**Computed gap between filled and empty levels and maximum atomic spin moment of point defects in crystals that contain zinc**

We calculated gap between filled and empty levels and maximum atomic spin moment for 15 point defects in crystals that contain zinc. The method was HSEsol and the program was VASP. The results are collected in the table below. A different method, PBE, was used to relax the structures first.

| crystal | crystal structure | defect | gap between filled and empty levels (eV) | max. spin moment of an atom (μB) |
|---|---|---|---|---|
| Y3ZnTlP4 | P-43m | Pb-doped, cell of 36 atoms | 0.00 | 0.052 |
| ZnBeTeSe | P3m1 | Li-doped, cell of 36 atoms | 0.00 | 0.090 |
| CdZnS2 | P3m1 | Zn vacancy, cell of 35 atoms | 0.25 | 0.189 |
| MgZnO2 | R-3m | Mg vacancy, −1.6% biaxial strain in the (0001) plane, cell of 27 atoms | 0.00 | 0.197 |
| MgZn3Te4 | P-43m | H interstitial, cell of 33 atoms | 0.47 | 0.223 |
| Zn2PI | – | S-doped, sheet, cell of 36 atoms | 1.04 | 0.281 |
| ZnSiN2 | R3m | Zn vacancy, cell of 27 atoms | 1.13 | 0.402 |
| Mg3Zn2O5 | C2/m | Zn vacancy, cell of 29 atoms | 0.31 | 0.404 |
| Zn3CdO4 | P3m1 | Zn vacancy (site 1 of 3), cell of 31 atoms | 0.22 | 0.416 |
| ZnIn2O4 | spinel | In vacancy, cell of 27 atoms | 0.00 | 0.437 |
| MgZn3Cd2O6 | C222 | Zn vacancy (site 2 of 2), cell of 23 atoms | 1.06 | 0.445 |
| ZnBeO2 | P3m1 | Zn vacancy, cell of 35 atoms | 0.43 | 0.473 |
| InGaZnO4 | R3m | N-doped, cell of 28 atoms | 0.00 | 0.481 |
| MgZn2O3 | P3m1 | Cu-doped, cell of 36 atoms | 2.62 | 0.772 |
| Mn3Zn2O8 | P6_3mc | Ag-doped, cell of 26 atoms | 0.00 | 3.040 |

The maximum atomic spin moment does not follow the gap between filled and empty levels in any obvious way. Neither one rises or falls with the other across the table.